For 13 crystals that contain aluminium, the shear modulus, mean nearest-neighbour distance and bulk modulus given here were obtained from calculations with MACE-MPA-0, performed in MACE.

```
crystal       structure  shear modulus (GPa)  mean nearest-neighbour distance (Å)  bulk modulus (GPa)
LaAlPt2Si        P4/nmm                   27                                 2.66                 106
AlCu2Mo           F-43m                   30                                 2.59                 162
Al5CoNi              Cm                   31                                 2.49                 114
AlGa4As5            R3m                   34                                 2.48                  69
Al4GaAs5           Imm2                   35                                 2.48                  81
YAlCo3Si         P6/mmm                   74                                 2.43                 139
Sc5Al3N8           P2/m                  137                                 2.11                 171
Sc2AlGaIn2N6         Cm                   52                                 2.03                 129
Nd2AlGaO6           R-3                   91                                 2.02                 181
AlGa2In2N5         Imm2                   74                                 1.98                 143
GaAlN2            P-4m2                  106                                 1.92                 171
ZnAl2Ga2CdO8       C2/m                   76                                 1.90                 178
Al3As2PO12           C2                   28                                 1.67                  27
```

The bulk modulus ranges from 27 GPa for Al3As2PO12 to 181 GPa for Nd2AlGaO6. As a rule, though with some deviations, the crystals whose bulk modulus is higher are also those whose shear modulus is higher. A counterexample is provided by AlCu2Mo and Al4GaAs5. With a bulk modulus of 162 GPa, AlCu2Mo exceeds the 81 GPa of Al4GaAs5 in this respect, yet its shear modulus is lower: 30 GPa, as opposed to 35 GPa for Al4GaAs5. In the comparison of LaAlPt2Si with AlGa4As5, the expected relation is again not observed: LaAlPt2Si shows the higher bulk modulus (106 GPa versus 69 GPa), and yet its shear modulus of 27 GPa is lower than the value of 34 GPa for AlGa4As5.